Calculations with LDA in VASP 6.6.1 gave the maximum atomic spin moment and density of states near the Fermi level of 7 crystals of three elements, which are listed here. The calculations used structures previously relaxed with PBEsol.

\begin{tabular}{lrr}
\hline
crystal & max. spin moment of an atom (μB) & DOS within 0.2 eV of the Fermi level (states/eV per atom) \\
\hline
CoCuAg2 (P4mm) & 1.52 & 0.94 \\
Mn2CoNi (P4/mmm) & 3.00 & 1.11 \\
MgCoO2 (P4/mmm) & 1.32 & 0.76 \\
ZrMnSi2 (Pmn2\_1) & 0.99 & 0.48 \\
Co3Si2Ge (Cmmm) & 0.36 & 0.96 \\
CsFeSb (P4/nmm) & 1.89 & 1.31 \\
FeNiPt2 (P4/mmm) & 2.97 & 1.04 \\
\hline
\end{tabular}

- The maximum atomic spin moment is mostly larger where the density of states near the Fermi level is higher, though not in every case.
- Co3Si2Ge and MgCoO2 run against this tendency: Co3Si2Ge has the higher density of states near the Fermi level (0.96 states/eV per atom against 0.76 states/eV per atom), yet its maximum atomic spin moment is smaller (0.36 μB against 1.32 μB).
- CsFeSb shows the highest density of states near the Fermi level, 1.31 states/eV per atom, while ZrMnSi2 shows the lowest density of states near the Fermi level, 0.48 states/eV per atom.